**Computed effective electron mass, effective hole mass and mean nearest-neighbour distance: single layers**

This page collects calculated effective electron mass, effective hole mass and mean nearest-neighbour distance for 8 single layers. The calculations were carried out in VASP at the LDA level.

\begin{tabular}{lrrr}
\hline
crystal & electron mass (mₑ) & hole mass (mₑ) & mean nearest-neighbour distance (Å) \\
\hline
ScSnSbTe4 & 0.16 & 0.15 & 2.951 \\
SnBiSbTe4 & 0.10 & 0.15 & 3.040 \\
GaIn3Se3S & 0.18 & 0.27 & 2.498 \\
GeSe & 0.09 & 0.28 & 2.499 \\
Sb2IBrO2 & 0.22 & 0.39 & 2.548 \\
PtSnSeS3 & 0.56 & 0.43 & 2.424 \\
MgSnP2S6 & 0.72 & 0.74 & 2.173 \\
Al4N3Cl3 & 0.50 & 2.22 & 1.906 \\
\hline
\end{tabular}

In general, the mean nearest-neighbour distance is smaller where the effective hole mass is larger. This does not hold for every pair. Sb2IBrO2 has a larger effective hole mass than GaIn3Se3S (0.39 mₑ against 0.27 mₑ), but a larger mean nearest-neighbour distance (2.548 Å against 2.498 Å).